For 7 crystals of space group R-3m that contain antimony, the elastic constant C13, bulk modulus and maximum zone-centre phonon frequency without LO shift were calculated with PET-OMAD-S in UPET 0.3.1. The results are listed in the table below.

| crystal | C13 (GPa) | bulk modulus (GPa) | max. phonon at Γ, no LO shift (cm⁻¹) |
|---|---|---|---|
| AuSbS2 | 71.50 | 90.39 | 253.95 |
| Bi3Sb2Te5 | 46.33 | 46.64 | 115.52 |
| NaPt4Sb2 | 33.04 | 64.82 | 202.93 |
| InSbTe2 | 27.96 | 33.97 | 127.95 |
| NaSbN2 | 27.51 | 104.46 | 560.58 |
| Mg4TlSb | 25.39 | 42.20 | 240.08 |
| Ba2SbCl | 14.96 | 22.95 | 120.01 |

There is a general tendency for the maximum zone-centre phonon frequency without LO shift to be higher where the bulk modulus is higher. The tendency does not hold for Bi3Sb2Te5 and InSbTe2. The bulk modulus of Bi3Sb2Te5, 46.64 GPa, is higher than that of InSbTe2, 33.97 GPa, but its maximum zone-centre phonon frequency without LO shift, 115.52 cm⁻¹, is lower than the 127.95 cm⁻¹ of InSbTe2.